Computed static permittivity and volume per atom for crystals that contain silicon

Calculations with PBEsol in Quantum ESPRESSO provided the static permittivity and volume per atom of 13 crystals that contain silicon, which are listed in the table below. The column with the mean atomic mass is derived from the formula and not from any calculation.

| crystal | mean atomic mass (u) | static relative permittivity | volume per atom (Å³) |
|---|---|---|---|
| Si3N4 (I-43d) | 20.0 | 9.5 | 9.59 |
| SiGeO4 (F-43m) | 27.5 | 4.4 | 18.93 |
| Si3SnO8 (P2/m) | 27.6 | 12.0 | 8.87 |
| SiO2 (fluorite) | 20.0 | 37.8 | 7.83 |
| SiSn2C3 (Cmc2_1) | 50.3 | 12.8 | 13.76 |
| Si2SnO6 (C2/c) | 30.1 | 7.2 | 12.20 |
| SiGe3O8 (Cmmm) | 31.2 | 13.4 | 8.98 |
| Si3Ge3N8 (P-6) | 29.6 | 9.2 | 11.38 |
| HfSi5N8 (R-3m) | 30.8 | 20.5 | 9.18 |
| SiO2 (C2/c) | 20.0 | 4.1 | 15.11 |
| Mg2SiGeN4 (I-4) | 25.7 | 9.2 | 11.18 |
| SiSe2 (P3_121) | 62.0 | 11.4 | 24.69 |
| SiGeN2O (Cc) | 28.9 | 6.9 | 12.89 |

Crystals with a larger volume per atom tend to have a lower static permittivity. One counterexample is SiSn2C3, whose volume per atom of 13.76 Å³ is larger than that of Mg2SiGeN4 (11.18 Å³). Its static permittivity of 12.8 is nevertheless higher than the 9.2 found for Mg2SiGeN4. Among these crystals, SiO2 (fluorite) has the highest static permittivity, at 37.8, and SiO2 (C2/c) the lowest, at 4.1.